### Calculated change in volume per atom and gap between filled and empty levels of point defects in crystals that contain oxygen

We calculated the change in volume per atom and gap between filled and empty levels of 14 point defects in crystals that contain oxygen with HSE06, using the unnamed code, and collect the results here.

| crystal | crystal structure | defect | change in volume (%) | gap between filled and empty levels (eV) |
|---|---|---|---|---|
| BaTiO3 | R3m | Br-doped, cell of 35 atoms | 5.76 | 0.00 |
| In2O3 | R-3c | Te-doped, cell of 40 atoms | 1.82 | 0.00 |
| AlAgO2 | R-3m | Pb-doped, cell of 28 atoms | 7.20 | 0.00 |
| HfSiO4 | I4_1/amd | Ba-doped, cell of 48 atoms | 3.98 | 0.68 |
| In2Si2O7 | C2/m | Hg-doped, cell of 33 atoms | 1.11 | 1.24 |
| Cd2SnO4 | Pbam | Ag-doped, cell of 28 atoms | 0.18 | 1.71 |
| TaNO | P2_1/c | 6.25% P | 2.29 | 2.21 |
| LuVO4 | I4_1/a | 3.12% Se | 4.25 | 2.59 |
| Ta2O5 | Pmmn | 12.5% V | -1.67 | 3.20 |
| CaGe2O5 | P-1 | 3.33% Se | 3.06 | 3.73 |
| AlBiO3 | R3c | 25% Sb | 1.30 | 3.91 |
| Nb2O5 | C2/c | Sb-doped, cell of 42 atoms | -0.35 | 4.21 |
| ZnWO4 | P2/c | Mo-doped, cell of 24 atoms | -0.09 | 4.21 |
| CaWO4 | I4_1/a | 25% Mg | -4.23 | 5.54 |

The change in volume per atom is largest for Pb-doped AlAgO2, with 7.20 %, and smallest for CaWO4 with 25% Mg, with -4.23 %. On the whole, a larger gap between filled and empty levels goes with a smaller change in volume per atom, but not in every case. One exception is LuVO4 with 3.12% Se, with a gap between filled and empty levels of 2.59 eV and a change in volume per atom of 4.25 %, compared with Te-doped In2O3, with a gap between filled and empty levels of 0.00 eV and a change in volume per atom of 1.82 %. Its gap between filled and empty levels is larger, but its change in volume per atom is larger.